Comparison of lattice parameter a and band gap across crystals of space group P3m1

The table lists the lattice parameter a and band gap of 8 crystals of space group P3m1, calculated with PBE+SOC in the unnamed plane-wave code.

| crystal | a (Å) | band gap (eV) |
|---|---|---|
| GePb3C2 | 3.97 | 0.0 |
| Si3GeC2 | 3.21 | 0.0 |
| GeSn3C2 | 3.81 | 0.0 |
| NaAuCl2 | 4.41 | 0.0 |
| Al2GaSb3 | 4.40 | 0.2 |
| Cd2SeS | 4.29 | 0.6 |
| NaCuCl2 | 4.05 | 0.9 |
| Zn2SeS | 3.95 | 1.3 |

At the two ends of the range in lattice parameter a stand NaAuCl2, with 4.41 Å, and Si3GeC2, with 3.21 Å. No clear relation between lattice parameter a and band gap is apparent in this table. Averaged over the 3 crystals that contain germanium, the lattice parameter a is 3.66 Å. The remaining crystals average 4.22 Å.